### Crystals that contain iron compared by density and maximum atomic spin moment

Collected here are 10 crystals that contain iron together with their density and maximum atomic spin moment, as calculated in CP2K 2026.2 with PBEsol.

```json
[
  {"crystal": "FeCO3", "structure": "R-3c", "density (g/cm³)": 4.07, "max. spin moment of an atom (μB)": 3.8},
  {"crystal": "FeSe3C", "structure": "R-3c", "density (g/cm³)": 6.12, "max. spin moment of an atom (μB)": 1.8},
  {"crystal": "FeSe", "structure": "NiAs type", "density (g/cm³)": 7.23, "max. spin moment of an atom (μB)": 2.5},
  {"crystal": "Ba2FePbO6", "structure": "Fm-3m", "density (g/cm³)": 7.38, "max. spin moment of an atom (μB)": 2.8},
  {"crystal": "FeSb2", "structure": "Pnnm", "density (g/cm³)": 7.95, "max. spin moment of an atom (μB)": 1.3},
  {"crystal": "AlFeNiRh", "structure": "Pmmm", "density (g/cm³)": 8.16, "max. spin moment of an atom (μB)": 3.0},
  {"crystal": "FeRh", "structure": "CsCl type", "density (g/cm³)": 10.01, "max. spin moment of an atom (μB)": 3.2},
  {"crystal": "FeRu", "structure": "R-3m", "density (g/cm³)": 10.45, "max. spin moment of an atom (μB)": 2.2},
  {"crystal": "Fe3Pt", "structure": "Cu3Au type", "density (g/cm³)": 11.98, "max. spin moment of an atom (μB)": 2.8},
  {"crystal": "FePtB2", "structure": "Amm2", "density (g/cm³)": 12.19, "max. spin moment of an atom (μB)": 1.4}
]
```

At 3.8 μB, the maximum atomic spin moment of FeCO3 is the largest in the table. At the other end stands FeSb2, whose maximum atomic spin moment of 1.3 μB is the smallest. For these crystals, there is no evident connection between the maximum atomic spin moment and the density.